Computed minimum optical phonon frequency, maximum zone-centre phonon frequency without LO shift and formation energy for crystals that contain aluminium

For 7 crystals that contain aluminium, we calculated minimum optical phonon frequency, maximum zone-centre phonon frequency without LO shift and formation energy with PET-OMAD-S+D3(BJ) in UPET. The results are in the table. The mean atomic mass is not a calculated result. It follows from the formula.

| crystal | structure | mean atomic mass (u) | min. optical phonon at Γ (cm⁻¹) | max. phonon at Γ, no LO shift (cm⁻¹) | formation energy (eV/atom) |
|---|---|---|---|---|---|
| Sc2Al3InN6 | P-3m1 | 30.81 | 98 | 744 | -1.4009 |
| AlAgSi2N4 | I-4 | 30.88 | 121 | 885 | -0.9683 |
| AlGaInN3 | P2_1 | 42.26 | 117 | 705 | -0.7657 |
| AlGaInN3 | Cm | 42.26 | 129 | 703 | -0.7391 |
| Al5AsP4 | R3m | 33.37 | 56 | 473 | -0.4770 |
| AlGa2As3 | Imm2 | 65.20 | 69 | 362 | -0.2929 |
| AlIn2SbAs2 | Imm2 | 88.04 | 44 | 337 | -0.1070 |

Crystals with a higher formation energy mostly have a lower maximum zone-centre phonon frequency without LO shift. Not all crystals follow this. AlAgSi2N4 has a higher formation energy than Sc2Al3InN6, -0.9683 eV/atom against -1.4009 eV/atom. Its maximum zone-centre phonon frequency without LO shift, 885 cm⁻¹, is still higher than the 744 cm⁻¹ of Sc2Al3InN6.

Of the crystals, 3 contain arsenic. Their mean formation energy is -0.2923 eV/atom, against -0.9685 eV/atom for the others. AlIn2SbAs2 has the highest formation energy, at -0.1070 eV/atom. Sc2Al3InN6 has the lowest formation energy, at -1.4009 eV/atom.